Calculated band gaps for crystals that contain silicon

Listed here are 12 crystals that contain silicon together with their band gaps. The values were computed with G0W0@PBE in ABINIT. The structures used were those relaxed previously with PBEsol, a separate method. Unlike the other columns, the mean atomic mass was not calculated but derived from the formula.

| crystal | mean atomic mass (u) | band gap (eV) |
|---|---|---|
| TiPdSi (half-Heusler) | 60.79 | 1.0 |
| TiPtSi (half-Heusler) | 90.34 | 1.3 |
| TiSiO4 (F-43m) | 23.32 | 7.0 |
| Si2Ge (P3m1) | 42.93 | 1.0 |
| Ca2Si (antifluorite) | 36.08 | 1.1 |
| BaTlSiH (P3m1) | 92.70 | 0.3 |
| SiSn (P3m1) | 73.40 | 0.8 |
| TiSiC2 (P3m1) | 24.99 | 1.7 |
| SrGaSiH (P3m1) | 46.61 | 0.8 |
| ZrSiO4 (F-43m) | 30.55 | 6.9 |
| SiS2 (I-42d) | 30.74 | 4.3 |
| ZnSiN2 (P3m1) | 30.37 | 1.7 |

Among these crystals the band gap is largest for TiSiO4 (7.0 eV) and smallest for BaTlSiH (0.3 eV). The data indicate that a smaller band gap is usually found alongside a higher mean atomic mass. Compared with SrGaSiH, TiPtSi has a higher mean atomic mass, 90.34 u against 46.61 u. Its band gap, however, is larger: 1.3 eV against 0.8 eV. Although ZrSiO4 and ZnSiN2 are close in mean atomic mass, at 30.55 u and 30.37 u, their band gap is 6.9 eV and 1.7 eV respectively.